For 12 crystals that contain arsenic, the bulk modulus and density were computed with PBE+D3(BJ) in VASP. The table shows them.

```
crystal,bulk modulus (GPa),density (g/cm³)
Mg2AsI (R3m),27,3.4
Cd2AsI (R3m),27,5.4
Cd2AsI (P3m1),28,5.3
Cd2AsCl (P3m1),31,4.8
SbAsTeSe2 (R3m),44,6.2
InTlAs2 (P-4m2),48,6.6
CuAsPCl (P3m1),49,4.7
InAs (zinc blende),54,5.5
As3P (R-3m),57,5.3
Al2SbAs (P3m1),61,4.0
GaAs (zinc blende),67,5.2
GaAs (rock salt),80,6.4
```

InTlAs2 has the highest density in the table (6.6 g/cm³). The lowest density belongs to Mg2AsI (3.4 g/cm³). The density does not follow the bulk modulus in any clear way in this set.